Calculated band gaps for crystals with the zinc-blende structure

The 11 crystals with the zinc-blende structure in this table are compared by band gaps. The calculations used r2SCAN+SOC and were run in VASP 6.6.1. The structures used here come from an earlier relaxation with PBE. The mean atomic mass is not a calculated result. It follows directly from the chemical formula.

| crystal | band gap (eV) | mean atomic mass (u) |
|---|---|---|
| InSb | 0.000 | 118.29 |
| SiC | 1.729 | 20.05 |
| HfC | 0.459 | 95.25 |
| ZrC | 0.625 | 51.62 |
| GaSb | 0.000 | 95.74 |
| AlSb | 1.315 | 74.37 |
| TiC | 0.675 | 29.94 |
| NbN | 0.000 | 53.46 |
| InP | 0.851 | 72.90 |
| WC | 0.000 | 97.93 |
| HfN | 0.000 | 96.25 |

Sorted by band gap, the crystals fall roughly into the reverse order by mean atomic mass. A larger band gap usually comes with a lower mean atomic mass. HfC and NbN run against this tendency. Although the band gap of HfC is larger, 0.459 eV as against 0.000 eV, its mean atomic mass (95.25 u) is higher than that of NbN (53.46 u).